Calculated volume per atom and density of crystals of space group I-42d

The volume per atom and density given below for 14 crystals of space group I-42d were obtained from PBE calculations performed with VASP. We note that the mean atomic mass follows from the composition and was not computed.

| crystal | volume per atom (Å³) | density (g/cm³) | mean atomic mass (u) |
|---|---|---|---|
| SiS2 | 23.1 | 2.2 | 30.7 |
| BeS2 | 15.8 | 2.6 | 24.4 |
| Si3Ge | 21.2 | 3.1 | 39.2 |
| CdSiP2 | 21.7 | 3.9 | 50.6 |
| ZnSnP2 | 23.2 | 4.4 | 61.5 |
| Ga2PN | 15.8 | 4.9 | 46.1 |
| ZnCdSe2 | 26.6 | 5.2 | 83.9 |
| CdGeAs2 | 26.3 | 5.3 | 83.7 |
| In2SbAs | 32.9 | 5.4 | 106.6 |
| InBAs2 | 20.4 | 5.6 | 68.9 |
| Ga2AsN | 16.8 | 5.6 | 57.1 |
| Ga2SbN | 19.0 | 6.0 | 68.8 |
| ZnSnN2 | 13.9 | 6.3 | 53.0 |
| Hg | 34.8 | 9.6 | 200.6 |

Across the table, the density is highest for Hg (9.6 g/cm³) and lowest for SiS2 (2.2 g/cm³). The mean atomic mass and the density are positively correlated in this set, in that a higher mean atomic mass usually goes together with a higher density. ZnCdSe2 and ZnSnN2 provide a counterexample. The mean atomic mass of ZnCdSe2 is higher (83.9 u against 53.0 u), but the density of ZnCdSe2 is lower (5.2 g/cm³ against 6.3 g/cm³). ZnCdSe2 has heavier atoms than ZnSnN2 but is nonetheless less dense. The explanation lies in the volume per atom, 26.6 Å³ against 13.9 Å³, as density is obtained by dividing the mean atomic mass by this volume. Another such case involves In2SbAs and Ga2SbN. Here In2SbAs has the higher mean atomic mass (106.6 u versus 68.8 u), whereas its density (5.4 g/cm³) is lower than that of Ga2SbN (6.0 g/cm³). Because density equals the mean atomic mass divided by the volume per atom, the larger volume per atom of In2SbAs (32.9 Å³, compared with 19.0 Å³ for Ga2SbN) makes it the less dense of the two, even though its atoms are heavier. The density rises steadily on going down the group in the series Ga2PN 4.9 g/cm³, Ga2AsN 5.6 g/cm³, Ga2SbN 6.0 g/cm³. The densities reported here may be slightly low, as PBE usually yields volumes a little larger than measured.